# Calculated band gaps for crystals of space group P-43m that contain tellurium

We consider 10 crystals of space group P-43m that contain tellurium. Their band gaps were computed in FLEUR at the PBE level and are listed below. Each structure had first been relaxed with a different method, PBEsol. The mean atomic mass depends only on the formula. It is therefore not an outcome of the calculations.

| crystal | mean atomic mass (u) | band gap (eV) |
|---|---|---|
| Be4TeSe3 | 50 | 2.0 |
| Mg4TeSe3 | 58 | 2.2 |
| ScCoTe | 77 | 0.0 |
| Zn4TeSe3 | 78 | 1.1 |
| Cd4TeS3 | 84 | 0.8 |
| NbCu3Te4 | 99 | 0.9 |
| Cd4TeSe3 | 102 | 0.5 |
| Hg4TeSe3 | 146 | 0.0 |
| CdHg3Te4 | 153 | 0.0 |
| Hg4Te3Se | 158 | 0.0 |

A single element changes in the series Zn4TeSe3 1.1 eV, Cd4TeSe3 0.5 eV, Hg4TeSe3 0.0 eV, each time to the one below it. The band gap goes down each time. Crystals with a higher mean atomic mass tend to have a smaller band gap. The rule is not strict. Compare NbCu3Te4 and ScCoTe. The mean atomic mass of NbCu3Te4 is higher, at 99 u against 77 u. Yet its band gap is larger: 0.9 eV against 0.0 eV. In mean atomic mass, ScCoTe and Zn4TeSe3 are nearly alike, at 77 u and 78 u. In band gap they differ clearly, at 0.0 eV and 1.1 eV. The 3 crystals that contain mercury have a mean band gap of 0.0 eV. For the others, the mean is 1.1 eV.